We calculated the minimum direct gap and mean nearest-neighbour distance of 8 films with (10-10) faces that contain nitrogen with PBEsol in VASP, and the results are listed below.

```
crystal         crystal structure                     film  minimum direct gap (eV)  mean nearest-neighbour distance (Å)
InN(10-10)               wurtzite                   12.2 Å                      0.2                                2.110
GaIn3N4(10-10)                  –  12 Å, Ga at the surface                      0.3                                2.036
Li3N(10-10)                P6/mmm                    9.4 Å                      1.1                                2.005
ScGaN2(10-10)                R-3m                    3.6 Å                      1.3                                1.972
Ga5InN6(10-10)               P31m                   14.6 Å                      1.5                                1.929
AlN(10-10)               P6_3/mmc                   17.2 Å                      1.9                                1.896
GaN(10-10)               wurtzite                    5.5 Å                      2.0                                1.841
BN(10-10)                wurtzite                    8.8 Å                      4.6                                1.497
```

Of all the crystals in the table, InN(10-10) has the largest mean nearest-neighbour distance at 2.110 Å, while BN(10-10) has the smallest mean nearest-neighbour distance at 1.497 Å. There are no exceptions in this table: ranking by minimum direct gap gives precisely the reverse of ranking by mean nearest-neighbour distance.